# Maximum atomic spin moment and defect formation energy for a set of chromium vacancies

The maximum atomic spin moment and defect formation energy listed here for 10 chromium vacancies are calculated values (PBE, Quantum ESPRESSO 7.5).

| crystal | crystal structure | defect | max. spin moment of an atom (μB) | defect formation energy (eV) |
|---|---|---|---|---|
| LiCrAsBr | P3m1 | Cr vacancy, cell of 35 atoms | 2.9 | 0.88 |
| NaCrSe2 | R-3m | Cr vacancy, cell of 27 atoms | 2.7 | 2.89 |
| KCrS2 | R-3m | Cr vacancy, cell of 27 atoms | 2.4 | 3.74 |
| MgCr2O4 | I4_1/amd | Cr vacancy, cell of 27 atoms | 2.2 | 4.32 |
| TiCrN2 | P4/mmm | Cr vacancy, cell of 31 atoms | 2.1 | 0.58 |
| MnCrO4 | Cmmm | Cr vacancy, cell of 23 atoms | 2.1 | 6.51 |
| TiCrS4 | Cmmm | Cr vacancy, cell of 23 atoms | 2.0 | 4.01 |
| CrN | I4/mmm | Cr vacancy, cell of 31 atoms | 1.9 | 1.62 |
| ZrHfCrN3 | P3m1 | Cr vacancy, cell of 23 atoms | 1.7 | 0.37 |
| La2CrAlO6 | R-3 | Cr vacancy, cell of 39 atoms | 1.7 | 4.98 |

Here the defect formation energy gives no clear indication of the maximum atomic spin moment. The defect formation energy is highest for the Cr vacancy in MnCrO4 (6.51 eV) and lowest for the Cr vacancy in ZrHfCrN3 (0.37 eV).

The defects are neutral, and their energies are for atoms exchanged with the pure elements.